Crystals of space group P-43m that contain phosphorus: formation energy, band gap and mean nearest-neighbour distance

Listed are 10 crystals of space group P-43m that contain phosphorus and their formation energy, band gap and mean nearest-neighbour distance. The calculations used PBEsol and were carried out in VASP 6.6.1.

| crystal | formation energy (eV/atom) | band gap (eV) | mean nearest-neighbour distance (Å) |
|---|---|---|---|
| Pr3BePTe4 | -0.817 | 0.0 | 2.698 |
| Mg3SbAsP4 | -0.124 | 0.0 | 2.551 |
| Nb2Cd3P4 | -0.008 | 0.0 | 2.488 |
| Pr3BePS4 | -1.507 | 0.0 | 2.411 |
| SrLiAl3P4 | -0.533 | 1.4 | 2.408 |
| La4MgP4O | -1.550 | 0.1 | 2.400 |
| Y4ZnP4O | -1.556 | 0.0 | 2.268 |
| Li4Zn4P3N | -0.437 | 0.3 | 2.244 |
| Al3BP4 | -0.381 | 1.0 | 2.161 |
| Al4P3N | -0.637 | 0.4 | 2.121 |

- Taken as a group, the 3 crystals that contain aluminium have a mean band gap of 0.9 eV. The remaining crystals have a mean of 0.1 eV.
- There is a broad trend in the table. A larger band gap tends to go with a smaller mean nearest-neighbour distance, though not in every case.
- Compare SrLiAl3P4 with Li4Zn4P3N. With 1.4 eV against 0.3 eV, SrLiAl3P4 has the larger band gap. Its mean nearest-neighbour distance, however, is larger, at 2.408 Å against 2.244 Å.